For 11 elemental crystals, we calculated the Fermi velocity, shear modulus, density and density of states near the Fermi level with PBE+rVV10L in VASP 6.6.1, and the results are collected below.

| crystal | structure | mean Fermi velocity (×10⁵ m/s) | shear modulus (GPa) | density (g/cm³) | DOS within 0.2 eV of the Fermi level (states/eV per atom) |
|---|---|---|---|---|---|
| Ni | fcc | 2.793 | 97.98 | 9.07 | 1.67 |
| Pd | fcc | 2.842 | 47.74 | 11.74 | 2.19 |
| Co | fcc | 3.730 | 106.67 | 9.09 | 1.17 |
| Fe | fcc | 3.801 | 147.11 | 8.88 | 1.47 |
| Rh | fcc | 5.987 | 161.36 | 12.31 | 1.33 |
| Cu | fcc | 10.902 | 53.42 | 8.93 | 0.30 |
| Au | fcc | 13.289 | 21.05 | 18.52 | 0.29 |
| Ag | fcc | 14.017 | 30.89 | 10.31 | 0.27 |
| Ge | Pm-3m | 14.168 | 23.68 | 6.07 | 0.48 |
| As | Pm-3m | 15.838 | 39.08 | 6.18 | 0.44 |
| Bi | Pm-3m | 16.622 | 16.80 | 10.05 | 0.57 |

There is a general tendency here: where the Fermi velocity is higher, the shear modulus is usually lower. Comparing Rh and Ni shows an exception. The Fermi velocity is higher for Rh (5.987 ×10⁵ m/s) than for Ni (2.793 ×10⁵ m/s). The shear modulus, however, is higher for Rh (161.36 GPa) than for Ni (97.98 GPa). The shear modulus is highest for Rh and lowest for Bi, at 161.36 GPa and 16.80 GPa respectively.